### A table of density and effective electron mass for crystals of two elements

For each of 6 crystals of two elements, the table shows the density and effective electron mass. These are calculated values (r2SCAN, VASP).

| crystal | structure | density (g/cm³) | electron mass (mₑ) |
|---|---|---|---|
| WO3 | P6/mmm | 6.39 | 0.28 |
| CrO | P4_2/mmc | 4.87 | 0.94 |
| ZrO2 | P4_2/nmc | 6.04 | 0.83 |
| HgP4 | P2_1/c | 4.97 | 0.34 |
| P2O5 | Fdd2 | 2.70 | 0.53 |
| In2O3 | R-3c | 7.20 | 0.19 |

On the whole, the effective electron mass drops as the density rises, though not in every case. CrO and P2O5 run the other way. The density of CrO, at 4.87 g/cm³, is higher than the 2.70 g/cm³ of P2O5, yet the effective electron mass of CrO is larger, at 0.94 mₑ against 0.53 mₑ. Of all entries, CrO has the largest effective electron mass (0.94 mₑ) and In2O3 the smallest effective electron mass (0.19 mₑ).